### Computed density of states near the Fermi level and density for crystals that contain carbon

Using GPAW at the r2SCAN level, the density of states near the Fermi level and density were worked out for 11 crystals that contain carbon, as the table shows.

\begin{tabular}{lrr}
\hline
crystal & DOS within 0.2 eV of the Fermi level (states/eV per atom) & density (g/cm³) \\
\hline
W2C (Pnnm) & 0.481 & 16.910 \\
ZrWC (P3m1) & 0.326 & 11.051 \\
Pb7C (Amm2) & 0.380 & 9.249 \\
NbC (NiAs type) & 0.413 & 7.785 \\
Ga4C (P-43m) & 0.297 & 6.040 \\
TiMoSiC (R3m) & 0.738 & 5.857 \\
ZrTiC2 (P4/mmm) & 0.130 & 5.786 \\
Ge6SnC (P3m1) & 0.044 & 5.570 \\
Sc3NiC4 (Immm) & 0.227 & 4.510 \\
NbSi3C4 (P3m1) & 0.299 & 4.133 \\
MgSc2C2 (P-3m1) & 0.045 & 3.425 \\
\hline
\end{tabular}

Broadly, the crystals with the higher densities of states near the Fermi level were also those with the higher densities. The tendency did not hold for TiMoSiC and ZrWC. Although TiMoSiC had the higher density of states near the Fermi level, 0.738 states/eV per atom against 0.326 states/eV per atom, its density was lower (5.857 g/cm³ against 11.051 g/cm³). Among these crystals, W2C had the highest density, at 16.910 g/cm³, and MgSc2C2 the lowest, at 3.425 g/cm³.